### Calculated mean nearest-neighbour distance and band gap of crystals of space group P6_3/mmc

Calculations with MS2, run in GPAW 26.7.0, supplied the mean nearest-neighbour distance and band gap of the 8 crystals of space group P6_3/mmc collected in the table below. The mean atomic mass does not come from the calculations at all but simply from the composition in the formula.

```
crystal  mean nearest-neighbour distance (Å)  mean atomic mass (u)  band gap (eV)
CsCuI3                                3.0270                115.43          0.000
CsCuBr3                               2.8250                 87.23          0.000
NaBeSb                                2.7011                 51.25          1.238
Rh                                    2.6846                102.91          0.000
CsCuCl3                               2.6727                 60.56          0.000
Li3As                                 2.5303                 23.94          0.872
NaBeAs                                2.5087                 35.64          1.705
Si                                    2.3501                 28.09          0.886
```

Si has the smallest mean nearest-neighbour distance in the table (2.3501 Å), and CsCuI3 the largest (3.0270 Å). As a rule, crystals with a larger mean nearest-neighbour distance here also have a higher mean atomic mass, though the pattern is not without exceptions. The comparison between CsCuBr3 and Rh breaks the pattern. The mean nearest-neighbour distance is 2.8250 Å for CsCuBr3 and 2.6846 Å for Rh, but the mean atomic mass of CsCuBr3, 87.23 u, is lower than the 102.91 u found for Rh. With a mean nearest-neighbour distance of 2.7011 Å for NaBeSb and 2.6846 Å for Rh, the two crystals are nearly matched, but their mean atomic mass is not, at 51.25 u and 102.91 u. Replacing a single element with the next one down its group of the periodic table raises the mean nearest-neighbour distance at every step: CsCuCl3 2.6727 Å, CsCuBr3 2.8250 Å, CsCuI3 3.0270 Å.